### Films that contain boron: calculated surface energy and density of states near the Fermi level

I ran PBEsol calculations in the unnamed code for 14 films that contain boron, and the table gives the surface energy and density of states near the Fermi level that came out of them.

```
crystal         crystal structure    film  surface energy (J/m²)  DOS within 0.2 eV of the Fermi level (states/eV per atom)
VMnB2(010)                   Amm2   6.0 Å                   4.20                                                       0.72
TiNbB2(010)                  Amm2   9.8 Å                   3.81                                                       0.63
HfTiB2(100)                Pmn2_1   6.2 Å                   3.22                                                       0.62
Ni2B(100)                  I4/mcm   4.9 Å                   3.03                                                       0.61
Ta2BP(11-20)                 R-3m   6.7 Å                   2.73                                                       0.52
Fe2MoB4(001)                 Immm  18.7 Å                   2.77                                                       0.51
FeNi3B4(010)                 Amm2   7.1 Å                   2.81                                                       0.44
ThB6(311)                   Pm-3m   3.7 Å                   2.44                                                       0.44
Th3B2C3(110)                 P2/m  13.0 Å                   1.18                                                       0.37
ThReB4(010)                  Cmmm  14.3 Å                   2.57                                                       0.36
RuOsB4(110)                  Pmm2   7.3 Å                   2.39                                                       0.30
Lu2AlGaB8(010)               Amm2  13.8 Å                   2.97                                                       0.27
NbB2(10-11)                P6/mmm  12.5 Å                   2.15                                                       0.26
MgB2(10-11)                P6/mmm   8.5 Å                   2.02                                                       0.26
```

As a tendency, the density of states near the Fermi level and the surface energy rise together in this table. ThB6(311) and Lu2AlGaB8(010) go against this: with 0.44 states/eV per atom against 0.27 states/eV per atom, ThB6(311) has the higher density of states near the Fermi level, while its surface energy (2.44 J/m²) is lower than that of Lu2AlGaB8(010) (2.97 J/m²).